The following 18 crystals of two elements were calculated with HSE12s. The program was the unnamed code. The table shows their density and volume per atom. The column for mean atomic mass is taken from the formula alone, not from the calculations.

| crystal | structure | density (g/cm³) | mean atomic mass (u) | volume per atom (Å³) |
|---|---|---|---|---|
| Pt7Sn | Fm-3m | 19.782 | 185.5 | 15.6 |
| Au8Sn | I4/mmm | 17.215 | 188.3 | 18.2 |
| Au7Sn | Fm-3m | 17.055 | 187.2 | 18.2 |
| Ta3In | P4/mmm | 14.606 | 164.4 | 18.7 |
| Ni2Mo | Immm | 10.050 | 71.1 | 11.8 |
| WSi2 | I4/mmm | 9.998 | 80.0 | 13.3 |
| Ag8Sn | I4/mmm | 9.815 | 109.1 | 18.5 |
| Mo2C | P-31m | 9.332 | 68.0 | 12.1 |
| In2Co | Fddd | 8.979 | 96.2 | 17.8 |
| Nb3In | P4/mmm | 8.746 | 98.4 | 18.7 |
| Cu7Si | Fm-3m | 8.151 | 59.1 | 12.0 |
| Nb2C | P-31m | 7.961 | 65.9 | 13.8 |
| TiCu | P4/nmm | 6.476 | 55.7 | 14.3 |
| MoP2 | Cmc2_1 | 6.104 | 52.6 | 14.3 |
| Ti3In | P4/mmm | 5.957 | 64.6 | 18.0 |
| BaGe2 | CdI2 type | 5.624 | 94.2 | 27.8 |
| Ti2N | I4_1/amd | 4.951 | 36.6 | 12.3 |
| VO2 | rutile | 4.781 | 27.6 | 9.6 |

The volume per atom reaches its maximum for BaGe2 and its minimum for VO2. The two values are 27.8 Å³ and 9.6 Å³. Crystals with a higher mean atomic mass tend to have a larger volume per atom as well. The rule is not strict.

Ni2Mo is an exception. Its mean atomic mass is higher than that of MoP2 (71.1 u against 52.6 u). Yet its volume per atom, 11.8 Å³, is smaller than that of MoP2, 14.3 Å³. On average, the volume per atom is 12.7 Å³ for the 3 crystals that contain molybdenum, and 16.5 Å³ for the rest.